**Calculated electron affinity and ionisation energy, films with (010) faces**

Below: electron affinity and ionisation energy for 15 films with (010) faces, as calculated with LDA in GPAW. Before these runs, the structures had been relaxed using r2SCAN.

| crystal | crystal structure | film | electron affinity (eV) | ionisation energy (eV) |
|---|---|---|---|---|
| Si4GeSn(010) | Imm2 | 12.0 Å, H-capped | 3.6 | 4.135 |
| Si5Sn(010) | Imm2 | 17.8 Å, H-capped | 3.9 | 4.369 |
| GaIn2SbAs2(010) | Imm2 | 12.9 Å | 4.2 | 4.685 |
| SiGe(010) | Cm | 5.9 Å, H-capped | 3.3 | 4.699 |
| Al2InSb3(010) | Imm2 | 6.7 Å | 4.8 | 4.826 |
| AlIn2As3(010) | Imm2 | 12.6 Å | 4.4 | 5.131 |
| AgSbSe(010) | Pnma | 6.4 Å | 4.4 | 5.152 |
| Al4Sb2AsP(010) | Cm | 6.2 Å | 5.0 | 5.159 |
| AlGa4As5(010) | Cm | 8.1 Å | 4.1 | 5.173 |
| OsP2(010) | Pnnm | 11.8 Å | 5.0 | 5.577 |
| NaHS(010) | P2_1/m | 9.0 Å | 2.7 | 5.633 |
| PbSO3(010) | P2_1/m | 8.1 Å | 3.6 | 5.905 |
| BaAg2SnS4(010) | I222 | 7.1 Å | 4.3 | 5.951 |
| PbF2(010) | Pnma | 9.6 Å | 2.1 | 6.163 |
| ZrGeO4(010) | P2_1/c | 9.3 Å | 5.2 | 7.878 |

The ionisation energy and the electron affinity did not follow each other in any clear way here. The ionisation energy was highest for ZrGeO4(010) (7.878 eV) and lowest for Si4GeSn(010) (4.135 eV).